Mean nearest-neighbour distance and ionisation energy for a set of films that contain boron

The table lists the mean nearest-neighbour distance and ionisation energy of 9 films that contain boron, calculated with LDA in VASP.

```
crystal         crystal structure    film  mean nearest-neighbour distance (Å)  ionisation energy (eV)
InBP2(11-20)                  R3m   5.4 Å                                 2.06                   4.495
GaBP2(11-20)                  R3m   5.2 Å                                 1.99                   4.679
Al3BAs4(11-20)                R3m   5.8 Å                                 2.25                   4.860
InBAs2(11-20)                 R3m   7.5 Å                                 2.18                   4.996
LiBSe2(11-20)                P3m1   5.3 Å                                 2.07                   5.247
GaB2AsN2(010)                  Cm   7.5 Å                                 1.67                   5.328
BP(110)               zinc blende   7.9 Å                                 1.91                   5.825
B3PN2(100)                   Imm2   8.3 Å                                 1.59                   6.163
BN(110)               zinc blende  16.7 Å                                 1.53                   6.951
```

- Of all crystals listed, BN(110) has the highest ionisation energy (6.951 eV), while InBP2(11-20) has the lowest ionisation energy (4.495 eV).
- A higher ionisation energy generally goes with a smaller mean nearest-neighbour distance, although not in every case.
- Al3BAs4(11-20) and InBP2(11-20) run against this tendency. Al3BAs4(11-20) has the higher ionisation energy of the two (4.860 eV against 4.495 eV), yet its mean nearest-neighbour distance is larger (2.25 Å against 2.06 Å).
- Averaged over the 3 crystals that contain nitrogen, the ionisation energy is 6.147 eV, against 5.017 eV for the rest.